# Table: defect formation energy and maximum shift of a host atom of point defects in crystals that contain silicon

I've put the defect formation energy and maximum shift of a host atom of 10 point defects in crystals that contain silicon into the table below. The figures come from PET-OMAD-S calculations run in UPET.

```
crystal   crystal structure                                                             defect  defect formation energy (eV)  max. shift of a host atom (Å)
Si5Sn3                 P3m1               Sn vacancy (next to 1 Si and 3 Sn), cell of 31 atoms                           0.1                            0.6
Ti4Si3Ge               Cmmm  Ge-on-Si antisite (next to 2 Ge, 2 Si and 8 Ti), cell of 32 atoms                           0.2                            0.1
Si3As4                P-43m                                As-on-Si antisite, cell of 28 atoms                           0.7                            0.1
Al8Si3C3               C2/m                         Al vacancy (site 1 of 4), cell of 27 atoms                           0.9                            0.5
Ti3NbSi4               Pmmm                  Si-on-Ti antisite (site 2 of 3), cell of 32 atoms                           1.2                            0.2
V3Si                  Pm-3n                                 Si-on-V antisite, cell of 32 atoms                           2.2                            0.1
SiGe7                    Cm                         Ge vacancy (site 5 of 7), cell of 31 atoms                           2.3                            0.6
TaWSi4                 Cmmm                                 Si-on-W antisite, cell of 36 atoms                           3.4                            0.1
HfTiSi4                F222                                Si-on-Ti antisite, cell of 36 atoms                           3.6                            0.1
SiC                    P3m1                         Si vacancy (site 1 of 5), cell of 39 atoms                           7.1                            0.2
```

There is no obvious link between the defect formation energy and the maximum shift of a host atom here. The defect formation energy ranges from 0.1 eV for the Sn vacancy in Si5Sn3 up to 7.1 eV for the Si vacancy in SiC. For clarity, the defects are neutral and their energies assume atoms are exchanged with the pure elements.